This table gives calculated values of the ionisation energy, band gap and electron affinity for 16 films with (11-20) faces that contain phosphorus. All calculations were carried out with LAK in VASP. The crystal structures had been relaxed with PBEsol before these calculations were carried out.

\begin{tabular}{lrrrrr}
\hline
crystal & crystal structure & film & ionisation energy (eV) & band gap (eV) & electron affinity (eV) \\
\hline
Mg3P2(11-20) & P-3m1 & 8.3 Å & 4.6 & 1.60 & 3.00 \\
Al2SbP(11-20) & P3m1 & 12.3 Å & 5.0 & 1.26 & 3.70 \\
B2PN(11-20) & R3m & 8.7 Å & 5.0 & 0.70 & 4.31 \\
Ga5Sb2As2P(11-20) & R3m & 6.2 Å & 5.1 & 0.47 & 4.61 \\
Be3Si3SbP5(11-20) & – & 11 Å, Sb at the surface & 5.1 & 0.58 & 4.54 \\
AlGaSbP(11-20) & P3m1 & 8.2 Å & 5.2 & 1.56 & 3.66 \\
GaIn4As2P3(11-20) & R3m & 8.3 Å & 5.4 & 1.68 & 3.75 \\
Ga5As4P(11-20) & R3m & 4.0 Å & 5.5 & 1.95 & 3.55 \\
BeSiP2(11-20) & – & 11 Å, P at the surface & 5.6 & 0.55 & 5.05 \\
Al2PN(11-20) & P3m1 & 6.9 Å & 5.6 & 2.19 & 3.41 \\
Al5Sb3P2(11-20) & – & 11 Å, P at the surface & 5.6 & 1.80 & 3.81 \\
AlGaPN(11-20) & P3m1 & 7.0 Å & 5.7 & 1.72 & 3.94 \\
GaInP2(11-20) & R3m & 8.0 Å & 5.7 & 1.82 & 3.87 \\
AlIn4P5(11-20) & R3m & 8.2 Å & 5.7 & 1.89 & 3.84 \\
Al3In2As2P3(11-20) & R3m & 8.1 Å & 5.8 & 1.84 & 3.95 \\
Ga4InP5(11-20) & R3m & 3.9 Å & 5.9 & 2.25 & 3.61 \\
\hline
\end{tabular}

Of the crystals in the table, Ga4InP5(11-20) has the largest band gap (2.25 eV) and Ga5Sb2As2P(11-20) the smallest band gap (0.47 eV). If the crystals are compared in pairs, the one with the higher ionisation energy usually also has the larger band gap. BeSiP2(11-20) and Mg3P2(11-20) go against this tendency. The ionisation energy is higher for BeSiP2(11-20) (5.6 eV) than for Mg3P2(11-20) (4.6 eV), whereas the band gap of BeSiP2(11-20), 0.55 eV, is smaller than that of Mg3P2(11-20), 1.60 eV. AlGaPN(11-20) and Ga5As4P(11-20) also go against the trend. The ionisation energy of AlGaPN(11-20) is higher than that of Ga5As4P(11-20) (5.7 eV and 5.5 eV respectively), but the band gap of AlGaPN(11-20), at 1.72 eV, is smaller than the 1.95 eV found for Ga5As4P(11-20). Averaged over the 5 crystals that contain indium, the band gap is 1.90 eV. The remaining crystals average 1.31 eV.